**Crystals of space group Cmmm and their Young's modulus and mean nearest-neighbour distance**

The Young's modulus and mean nearest-neighbour distance of 7 crystals of space group Cmmm were computed with PET-OMAD-S in UPET. The table collects the results.

| crystal | Young's modulus (GPa) | mean nearest-neighbour distance (Å) |
|---|---|---|
| WMo2O9 | 261.4 | 1.90 |
| Zr2Hf2CN3 | 374.2 | 2.27 |
| Li7Ge2 | 58.1 | 2.58 |
| Li7Sn2 | 52.4 | 2.72 |
| Mg2SnPbS4 | 73.9 | 2.76 |
| Li7Pb2 | 43.7 | 2.77 |
| K6BrCl5 | 27.3 | 3.24 |

The mean nearest-neighbour distance tends to fall as the Young's modulus rises. Compare Zr2Hf2CN3 and WMo2O9. The Young's modulus is 374.2 GPa for Zr2Hf2CN3 and 261.4 GPa for WMo2O9. The mean nearest-neighbour distance of Zr2Hf2CN3, 2.27 Å, is nevertheless larger than that of WMo2O9, 1.90 Å. The series Li7Ge2 58.1 GPa, Li7Sn2 52.4 GPa, Li7Pb2 43.7 GPa shows a Young's modulus that falls with each step down the group.